# Table of gap between filled and empty levels, defect formation energy and maximum shift of a host atom for selenium vacancies

The table lists gap between filled and empty levels, defect formation energy and maximum shift of a host atom for 9 selenium vacancies. All values were calculated with PBE in Quantum ESPRESSO.

```
crystal     crystal structure                                             defect  gap between filled and empty levels (eV)  defect formation energy (eV)  max. shift of a host atom (Å)
PbSe                rock salt                       Se vacancy, cell of 31 atoms                                     0.000                          1.05                          0.060
Bi2SeO2                I4/mmm                       Se vacancy, cell of 24 atoms                                     0.000                          2.52                          0.049
ZrHfTi2Se8                 Pm         Se vacancy (site 4 of 8), cell of 23 atoms                                     0.000                          2.21                          0.532
Pd2TeSe3                 P2_1         Se vacancy (site 2 of 3), cell of 23 atoms                                     0.320                          1.51                          0.670
Sc2TeSe2                    –  Se vacancy (6-fold site), sheet, cell of 34 atoms                                     0.414                          3.88                          0.079
Cd3Te2Se               P6_3mc                       Se vacancy, cell of 35 atoms                                     0.565                          2.39                          0.867
MgPbTeSe                  R3m                       Se vacancy, cell of 27 atoms                                     0.669                          2.52                          0.395
ZnHgSeS                   R3m                       Se vacancy, cell of 27 atoms                                     0.778                          1.75                          2.149
Cd2SeS                  P-4m2                       Se vacancy, cell of 31 atoms                                     1.071                          2.64                          0.726
```

The largest maximum shift of a host atom in the table is that of the Se vacancy in ZnHgSeS, 2.149 Å. The smallest is that of the Se vacancy in Bi2SeO2, 0.049 Å. Sorting by gap between filled and empty levels gives a rough picture of the maximum shift of a host atom. Crystals with a larger gap between filled and empty levels mostly also have a larger maximum shift of a host atom. The tendency does not hold for every pair. For the Se vacancy in Sc2TeSe2, the gap between filled and empty levels is larger than for the Se vacancy in ZrHfTi2Se8 (0.414 eV and 0.000 eV), but the maximum shift of a host atom is smaller (0.079 Å and 0.532 Å). Defect energies are given for atoms exchanged with the pure elements. The defects carry no charge.